Calculated volume per atom, band gap and density of crystals of space group Fm-3m

For 7 crystals of space group Fm-3m, the volume per atom, band gap and density below were calculated with PBEsol+D3(BJ) in GPAW. The mean atomic mass follows directly from the formula and is not a calculated value.

```
crystal,volume per atom (Å³),band gap (eV),mean atomic mass (u),density (g/cm³)
Cs2AgSbCl6,28.38,1.0,70.8,4.14
KBa2BrO6,14.56,1.5,49.0,5.58
Ba2LiBrO6,12.69,0.5,45.7,5.99
Cs2InAgBr6,31.21,0.0,96.8,5.15
Cs2AgBiBr6,33.70,1.0,106.2,5.23
Ba2NaBrO6,13.37,0.8,47.4,5.88
Cs2NaAlH6,14.41,2.3,32.2,3.71
```

At 33.70 Å³, the volume per atom of Cs2AgBiBr6 is the largest. At 12.69 Å³, that of Ba2LiBrO6 is the smallest. Where the volume per atom is larger, the mean atomic mass tends to be higher as well. Cs2NaAlH6 and Ba2LiBrO6 go against it. Although the volume per atom of Cs2NaAlH6 (14.41 Å³) is larger than that of Ba2LiBrO6 (12.69 Å³), its mean atomic mass (32.2 u) is lower than the 45.7 u of Ba2LiBrO6. Averaged over the 3 crystals that contain silver, the volume per atom is 31.10 Å³, against 13.76 Å³ for the others.